Below are Poisson's ratio and lattice parameter a of 12 crystals of space group Pmm2 that contain nitrogen. The values come from SevenNet-0 calculations run in SevenNet.

| crystal | Poisson's ratio | a (Å) |
|---|---|---|
| VWSiN | 0.4169 | 2.846 |
| ZrMoN2 | 0.3443 | 2.881 |
| TiMoN2 | 0.3563 | 2.779 |
| WMoSiN | 0.4079 | 2.880 |
| GaIn7N8 | 0.3103 | 3.529 |
| ZrHfMo2N4 | 0.3633 | 3.087 |
| Sc7GaN8 | 0.3464 | 3.434 |
| WMoN2 | 0.3764 | 2.872 |
| Zr2TaNbN4 | 0.3442 | 3.109 |
| CrMoN2 | 0.3730 | 2.744 |
| NbMoN2 | 0.3222 | 2.886 |
| Ti2TaNbN4 | 0.3378 | 2.968 |

The largest lattice parameter a in the table belongs to GaIn7N8 (3.529 Å), the smallest to CrMoN2 (2.744 Å). A higher Poisson's ratio generally goes with a smaller lattice parameter a, though not in every case. The tendency does not hold for Sc7GaN8 and NbMoN2. Despite a higher Poisson's ratio (0.3464 against 0.3222), Sc7GaN8 has a larger lattice parameter a, 3.434 Å against 2.886 Å. Averaged over the 7 crystals that contain molybdenum, lattice parameter a is 2.876 Å. Over the remaining crystals it is 3.177 Å.